# Transverse speed of sound, Young's modulus and longitudinal speed of sound for a set of crystals of space group Pm-3m

In GPAW, we ran r2SCAN calculations on 16 crystals of space group Pm-3m. The table holds the resulting transverse speed of sound, Young's modulus and longitudinal speed of sound.

```
crystal	transverse speed of sound (km/s)	Young's modulus (GPa)	longitudinal speed of sound (km/s)
Li4I3Br	1.98	39	3.4
Na3LiBr4	2.12	37	3.6
Ge	2.21	82	4.4
Sn4Se3S	2.32	79	4.1
Ca3AsI3	2.32	53	3.9
Lu3TlC	2.68	193	4.2
Ca3AsBr3	2.72	63	4.6
Ca3SnSe4	2.74	81	4.7
BaSr3S4	2.93	80	5.0
Ca3MgSe4	3.12	91	5.2
Ca3AsCl3	3.28	69	5.5
Sc3TlC	3.80	210	6.0
Sc3MnS4	3.90	143	6.9
Na3LiH4	4.32	57	6.7
CeB6	5.17	314	8.5
SrB6	5.90	285	9.5
```

Crystals with a higher transverse speed of sound tend to have a higher longitudinal speed of sound as well. Sn4Se3S and Ge go against this tendency. The transverse speed of sound is 2.32 km/s for Sn4Se3S and 2.21 km/s for Ge, so it is higher for Sn4Se3S, but the longitudinal speed of sound of Sn4Se3S is lower: 4.1 km/s compared with 4.4 km/s.